Crystals that contain nickel: calculated maximum atomic spin moments

For 12 crystals that contain nickel, the table reports maximum atomic spin moments as obtained from calculations with WC. These calculations were carried out in FLEUR. Before these calculations, all structures had been relaxed with PBEsol. The mean atomic mass requires no calculation beyond the formula of each crystal.

| crystal | structure | max. spin moment of an atom (μB) | mean atomic mass (u) |
|---|---|---|---|
| NaNiTe2 | C2/c | 0.2 | 84.2 |
| TiAlNiAg | P4mm | 0.3 | 60.4 |
| AlNi2Ru | Heusler | 0.5 | 61.4 |
| CoNiPtRu | Pmmm | 1.3 | 103.4 |
| CoNi3 | P6_3/mmc | 1.8 | 58.8 |
| FeNi | P4/nmm | 2.4 | 57.3 |
| FeCoNi | Imm2 | 2.5 | 57.8 |
| MnFeCo6Ni6Pt2 | I-42m | 2.6 | 75.4 |
| FeNi3 | Cu3Au type | 2.8 | 58.0 |
| FeNiPd | Imm2 | 2.9 | 73.7 |
| Fe3NiPt2 | P4/mmm | 2.9 | 102.7 |
| Fe2Ni2Pt3Rh | Cmmm | 3.1 | 114.7 |

No systematic trend links the mean atomic mass to the maximum atomic spin moment in this set. Fe2Ni2Pt3Rh shows the largest maximum atomic spin moment in the table, with 3.1 μB. NaNiTe2 lies at the other end, with 0.2 μB.